We calculate the estimated Vickers hardness, transverse speed of sound and heat capacity at 300 K of 9 crystals that contain aluminium. We use PET-OMAD-S and run the calculations in UPET 0.3.1. The table below shows the results.

| crystal | structure | estimated Vickers hardness (GPa) | transverse speed of sound (km/s) | isobaric heat capacity at 300 K (J/(K·mol of atoms)) |
|---|---|---|---|---|
| GaAl3N4 | I-42m | 16.68 | 5.25 | 16.09 |
| AlGaBP3 | P3m1 | 8.17 | 4.10 | 19.95 |
| Al6P5N | P31m | 6.43 | 4.13 | 20.13 |
| AlGa3P4 | P-43m | 6.70 | 3.46 | 21.69 |
| AlGa2InP4 | P-42m | 5.79 | 3.13 | 21.92 |
| GaAl3As4 | P-43m | 5.55 | 3.00 | 22.50 |
| Ga3AlAs4 | P-4m2 | 5.56 | 2.75 | 23.14 |
| AlGaIn2Sb4 | P-42m | 3.51 | 2.09 | 23.79 |
| AlIn3Sb4 | I-42m | 3.31 | 2.02 | 23.94 |

The table shows a trend. The transverse speed of sound is usually lower in crystals whose heat capacity at 300 K is higher. An exception is Al6P5N against AlGaBP3. Its heat capacity at 300 K is higher (20.13 J/(K·mol of atoms) against 19.95 J/(K·mol of atoms)), yet its transverse speed of sound is higher (4.13 km/s against 4.10 km/s).

Keep in mind that calculations of this kind cannot tell us whether every crystal here can be made. Some are only known on paper.